# Calculated maximum atomic spin moments of crystals that contain gadolinium

Calculations with r2SCAN in the unnamed plane-wave code were carried out for 16 crystals that contain gadolinium, and the resulting maximum atomic spin moments are collected below. All calculations were performed on structures relaxed with PBEsol. Mean atomic masses were determined from the formulae and are not outputs of the calculations.

```
crystal            mean atomic mass (u)  max. spin moment of an atom (μB)
LaGdY10 (Cm)                      98.77                              7.69
GdY5 (Amm2)                      100.30                              7.66
GdCd (CsCl type)                 134.83                              7.36
GdZnTl (P6_3/mmc)                142.34                              7.27
GdMgGa (P-62m)                    83.76                              7.09
GdInPt4 (F-43m)                  175.40                              7.04
GdAl8Fe4 (I4/mmm)                 45.88                              6.97
Gd2TiCoO6 (Fm-3m)                 51.73                              6.88
CeGdCuO4 (Cmcm)                   60.70                              6.86
Gd2SeO2 (P-3m1)                   85.09                              6.85
GdScCuO4 (Cmcm)                   47.11                              6.85
LaGdCuO4 (I4mm)                   60.53                              6.84
GdScO3 (Pnma)                     50.04                              6.84
GdYCuO4 (Cmcm)                    53.39                              6.84
LaGdCuO4 (Cmcm)                   60.53                              6.84
GdAl2GaO6 (Cm)                    37.69                              6.75
```

A higher mean atomic mass mostly goes with a larger maximum atomic spin moment. One departure from this is found for LaGdCuO4 (I4mm) compared with GdAl8Fe4. The mean atomic mass is higher for LaGdCuO4 (I4mm) (60.53 u against 45.88 u), but the maximum atomic spin moment is smaller (6.84 μB against 6.97 μB). If the table is divided, the 9 crystals that contain oxygen give a mean maximum atomic spin moment of 6.84 μB, and the others give 7.30 μB.